Using Quantum ESPRESSO with rev-vdW-DF2, we calculated the density of states near the Fermi level and Fermi velocity of 10 crystals that contain tellurium, and the results are collected in the table. Only the formula is needed for the mean atomic mass, so it is not a result of the calculations.

```
crystal   structure  mean atomic mass (u)  DOS within 0.2 eV of the Fermi level (states/eV per atom)  mean Fermi velocity (×10⁵ m/s)
PdTe           R-3m                 117.0                                                       0.53                             7.4
ZnTe2C          R3m                  83.1                                                       0.40                             4.8
BeGeTeC         R3m                  55.3                                                       0.53                             7.2
ZrTe2     CdI2 type                 115.5                                                       0.32                             4.8
NiTe           R-3m                  93.1                                                       0.58                             5.9
NbTe2     CdI2 type                 116.0                                                       0.68                             4.3
GaCuTeSe       I4mm                  85.0                                                       0.45                             6.8
SnTe      NiAs type                 123.2                                                       0.16                             6.1
GaAgTeSe         Cm                  96.0                                                       0.44                             6.3
FeCoTeSe       Pmm2                  80.3                                                       0.56                             3.2
```

Comparing density of states near the Fermi level with mean atomic mass across the entries reveals no clear pattern. Among all entries, NbTe2 shows the highest density of states near the Fermi level (0.68 states/eV per atom) and SnTe the lowest (0.16 states/eV per atom).

Not all of these crystals need be makeable, and calculations of this kind do not decide that. Some exist only on paper.